We calculated the effective hole mass and band gap of 8 crystals that contain oxygen with LDA. The calculations used SIESTA. The table gives the results. All geometries had been optimized with PBE before this work. Mean atomic masses are taken from the formula alone. Whether every crystal here can be made is not settled by these calculations. Some are hypothetical.

| crystal | structure | hole mass (mₑ) | mean atomic mass (u) | band gap (eV) |
|---|---|---|---|---|
| Na2Li2B2O5 | P1 | 3.5 | 14.7 | 3.9 |
| ScAlO3 | R3c | 1.1 | 24.0 | 4.6 |
| Al3InO6 | R32 | 1.9 | 29.2 | 3.4 |
| LiNbO3 | C2/m | 1.6 | 29.6 | 3.5 |
| Ca2TiSnO6 | P4/mmm | 1.4 | 34.3 | 1.7 |
| Sr2ZrTiO6 | P4/mmm | 1.3 | 41.0 | 1.7 |
| Sr2ZrSnO6 | P4/mmm | 1.3 | 48.1 | 2.1 |
| KScHf2O6 | Amm2 | 1.8 | 53.7 | 3.3 |

In most cases, a larger band gap goes with a lower mean atomic mass. Compare KScHf2O6 with Ca2TiSnO6. The band gap of KScHf2O6 is larger, at 3.3 eV against 1.7 eV. But its mean atomic mass is higher, at 53.7 u against 34.3 u.